Computed maximum gap near the Fermi level, outward shift of the neighbours and maximum shift of a host atom for point defects in crystals that contain arsenic

The table brings together 18 point defects in crystals that contain arsenic and their maximum gap near the Fermi level, outward shift of the neighbours and maximum shift of a host atom, every figure the result of a calculation with PBEsol, run in GPAW.

\begin{tabular}{lrrrrr}
\hline
crystal & crystal structure & defect & max. gap near the Fermi level (eV) & mean outward shift of neighbours (Å) & max. shift of a host atom (Å) \\
\hline
GaAs & I-4m2 & As vacancy, −3\% biaxial strain in the (001) plane, cell of 31 atoms & 0.378 & -0.437 & 0.60 \\
GaAlAs2 & Cm & Ga vacancy (site 3 of 3), cell of 35 atoms & 0.896 & -0.273 & 0.30 \\
Al5Ga2As7 & C2 & Ga vacancy, cell of 27 atoms & 1.134 & -0.267 & 0.35 \\
Al2SbAs & Cm & Al vacancy (site 5 of 6), cell of 23 atoms & 0.263 & -0.256 & 0.48 \\
Al2Ga3As5 & R3m & Al vacancy (site 1 of 2), cell of 29 atoms & 0.261 & -0.247 & 0.30 \\
GeAsSe & – & Se vacancy, sheet, cell of 23 atoms & 1.256 & -0.237 & 0.40 \\
AlGa5As6 & Pm & Ga vacancy (site 1 of 5), cell of 23 atoms & 0.505 & -0.218 & 0.30 \\
AlInAsP & Cc & As vacancy, cell of 31 atoms & 0.494 & -0.212 & 0.71 \\
Al4As3P & Amm2 & Al vacancy (next to 2 As and 2 P), cell of 31 atoms & 1.031 & -0.109 & 0.26 \\
InAs & zinc blende & As-on-In antisite, cell of 32 atoms & 0.288 & -0.021 & 0.02 \\
Al2InAsP2 & Imm2 & As-on-In antisite, cell of 30 atoms & 0.432 & -0.008 & 0.07 \\
AlGa2As3 & Imm2 & Al-on-Ga antisite, cell of 30 atoms & 0.956 & -0.005 & 0.01 \\
AlGa4As5 & I-4 & Al-on-Ga antisite, cell of 30 atoms & 0.786 & -0.005 & 0.01 \\
AlGa6SbAs6 & Cm & Al-on-Ga antisite (site 1 of 6), cell of 28 atoms & 0.402 & -0.002 & 0.01 \\
Na2MgZnAs2 & P-4m2 & Na-on-Mg antisite, −2\% biaxial strain in the (001) plane, cell of 24 atoms & 0.495 & 0.029 & 0.08 \\
AsP & – & As-on-P antisite (site 3 of 3), sheet, cell of 36 atoms & 0.485 & 0.056 & 0.12 \\
BAs & zinc blende & As vacancy, cell of 31 atoms & 0.743 & 0.105 & 0.11 \\
Ga3AlAs4 & Pmm2 & As-on-Ga antisite (site 1 of 2), cell of 32 atoms & 0.201 & 0.122 & 0.14 \\
\hline
\end{tabular}

The maximum shift of a host atom and the outward shift of the neighbours pull in opposite directions for most of these crystals, a larger maximum shift of a host atom generally coming with a smaller outward shift of the neighbours. The comparison of the As vacancy in AlInAsP with the Ga vacancy in GaAlAs2 goes against the trend. With 0.71 Å to 0.30 Å, the As vacancy in AlInAsP has the larger maximum shift of a host atom, but with -0.212 Å to -0.273 Å, its outward shift of the neighbours is the larger of the two. The same thing happens with the As-on-Ga antisite in Ga3AlAs4 and the Al-on-Ga antisite in AlGa2As3, whose maximum shifts of a host atom are 0.14 Å and 0.01 Å respectively. Despite the larger maximum shift of a host atom, the As-on-Ga antisite in Ga3AlAs4 ends up with an outward shift of the neighbours of 0.122 Å, which is larger than the -0.005 Å of the Al-on-Ga antisite in AlGa2As3.